### Calculated Debye temperature and elastic constant C33 of crystals of space group P-6m2 that contain oxygen

Using MACE 0.3.16 with MACE-MPA-0+D3(BJ), we computed the Debye temperature and elastic constant C33 for a set of 15 crystals of space group P-6m2 that contain oxygen, listed in the table that follows. The mean atomic mass listed for each crystal is fixed by its formula and is not an outcome of the calculations.

| crystal | mean atomic mass (u) | elastic Debye temperature (K) | C33 (GPa) |
|---|---|---|---|
| Y2ScAlO6 | 35 | 552.89 | 239 |
| MgSc2SiO6 | 24 | 547.46 | 267 |
| AlGaIn2O6 | 42 | 529.29 | 284 |
| ScAlIn2O6 | 40 | 517.96 | 266 |
| LuSc2AlO6 | 39 | 515.52 | 243 |
| Sc2GaInO6 | 37 | 511.97 | 231 |
| Lu2ScAlO6 | 52 | 479.12 | 238 |
| Lu2AlGaO6 | 54 | 473.67 | 245 |
| Y2GaInO6 | 46 | 469.13 | 232 |
| Lu2ScGaO6 | 56 | 454.45 | 227 |
| Ga2InCuO4 | 48 | 445.43 | 357 |
| Lu2GaInO6 | 63 | 405.76 | 214 |
| Lu2YGaO6 | 60 | 404.45 | 194 |
| ScAlBi2O6 | 59 | 352.88 | 215 |
| Lu2GaBiO6 | 72 | 322.00 | 185 |

There is a general tendency for a higher Debye temperature to come with a higher elastic constant C33, with some exceptions. Compare Ga2InCuO4 with Y2ScAlO6: the elastic constant C33 is higher for Ga2InCuO4 (357 GPa against 239 GPa), while the Debye temperature is lower (445.43 K against 552.89 K). Among these crystals, Ga2InCuO4 has the highest elastic constant C33, at 357 GPa, while Lu2GaBiO6 has the lowest elastic constant C33, at 185 GPa.

These results don't show which of the crystals can be made in practice, and a few of them exist only on paper.